Crystals of space group Amm2: maximum atomic spin moment and volume per atom

Below are 11 crystals of space group Amm2. The columns give their maximum atomic spin moment and volume per atom. These values come from PBE calculations in VASP.

```
crystal,max. spin moment of an atom (μB),volume per atom (Å³)
La2TiFeO6,3.5,20.35
CrAlNi,2.9,13.17
Ca5Fe17Ge8,2.4,15.99
VMn11B2C2,1.8,9.45
ZrMnNi,1.8,14.30
Cr3Mo3C4,0.8,9.88
TiCoMo,0.3,14.57
Mn3Cr2Fe,0.1,11.20
TaVCr2Co2,0.0,12.58
NbVNi,0.0,14.10
HfAlCo,0.0,15.19
```

There is no clear trend of the maximum atomic spin moment with the volume per atom in this table. Consider the 4 crystals that contain chromium. On average their volume per atom is 11.71 Å³. The other crystals average 14.85 Å³.